# Data set: c-axis Drude plasma energy and Young's modulus of crystals of space group P3m1

This table lists the c-axis Drude plasma energy and Young's modulus of 11 crystals of space group P3m1. We calculate all values with r2SCAN in the unnamed plane-wave code.

| crystal | c-axis Drude plasma energy (eV) | Young's modulus (GPa) |
|---|---|---|
| TaMoN | 7.33 | 247.2 |
| TiWN | 5.85 | 359.0 |
| TiTaMo | 5.76 | 175.8 |
| NiCuRu | 5.37 | 257.9 |
| TiMoN | 5.24 | 332.6 |
| TaWGe | 5.06 | 177.8 |
| Al3CuPt | 4.79 | 201.6 |
| TaWMoN3 | 4.52 | 468.5 |
| AlRh | 3.83 | 180.6 |
| AgPt2Ru | 3.82 | 180.8 |
| TiVCN | 3.80 | 386.6 |

We see no clear link between the c-axis Drude plasma energy and the Young's modulus across this table. At 468.5 GPa, the Young's modulus of TaWMoN3 is the highest in the table. TiTaMo sits at the other end with 175.8 GPa.